Crystals of three elements: band gaps

I computed band gaps for 14 crystals of three elements with RPBE, using Elk 10.4.9. The results are in the table. Before computing the values, I relaxed the structures with LDA. The mean atomic mass column comes straight from the formula.

\begin{tabular}{lrr}
\hline
crystal & band gap (eV) & mean atomic mass (u) \\
\hline
CaClF (half-Heusler) & 6.426 & 31.5 \\
BaCa2Sb2 (P-3m1) & 1.214 & 92.2 \\
BaCa2As2 (P-3m1) & 1.475 & 73.5 \\
SrCdO2 (R-3m) & 2.036 & 58.0 \\
BaClF (half-Heusler) & 6.542 & 63.9 \\
Al3Sb2As (I-4m2) & 1.059 & 66.6 \\
SrCaO2 (R-3m) & 3.479 & 39.9 \\
LiAuPd2 (Heusler) & 0.000 & 104.2 \\
MnFePt (P3m1) & 0.000 & 102.0 \\
Nb3V3Sn2 (R32) & 0.000 & 83.6 \\
PbClF (half-Heusler) & 3.966 & 87.2 \\
SrMgO2 (R-3m) & 3.745 & 36.0 \\
AgAuPd2 (Heusler) & 0.000 & 129.4 \\
In3Sb2As (I-4m2) & 0.000 & 110.5 \\
\hline
\end{tabular}

3 crystals contain fluorine. Their band gap averages 5.645 eV, against 1.183 eV for the remaining ones. The band gap and the mean atomic mass tend to move in opposite directions here. BaClF and SrMgO2 go against this. BaClF has the larger band gap (6.542 eV against 3.745 eV), yet its mean atomic mass is higher: 63.9 u against 36.0 u. Measured band gaps are usually larger than those from RPBE.